Point defects in crystals that contain sulfur: maximum gap near the Fermi level and change in volume per atom

Calculations with r2SCAN+D3(BJ), run in the unnamed code, provide the maximum gap near the Fermi level and change in volume per atom of the 8 point defects in crystals that contain sulfur listed below.

```
crystal     crystal structure                      defect  max. gap near the Fermi level (eV)  change in volume (%)
WS2                  P6_3/mmc  Lu-doped, cell of 24 atoms                               0.345                   3.3
MoS2                 P6_3/mmc  Br-doped, cell of 24 atoms                               0.609                   1.4
Ga8Se5S3                 P3m1  Ge-doped, cell of 48 atoms                               0.683                   0.4
Zr2Sn2SeS7               P3m1                    3.57% Br                               0.660                   0.4
Sb2S3                    Pnma  As-doped, cell of 40 atoms                               1.263                   0.2
Sb2AsS2                  C2/m  Si-doped, cell of 30 atoms                               0.461                  -0.1
Bi2Te2S                  R-3m  Sb-doped, cell of 35 atoms                               0.450                  -1.2
HfS2                CdI2 type                    12.5% Ge                               0.352                  -2.7
```

Of all the entries, As-doped Sb2S3 shows the largest maximum gap near the Fermi level (1.263 eV) and Lu-doped WS2 the smallest (0.345 eV). The values of the maximum gap near the Fermi level and the change in volume per atom vary independently of each other in this table, as far as can be seen.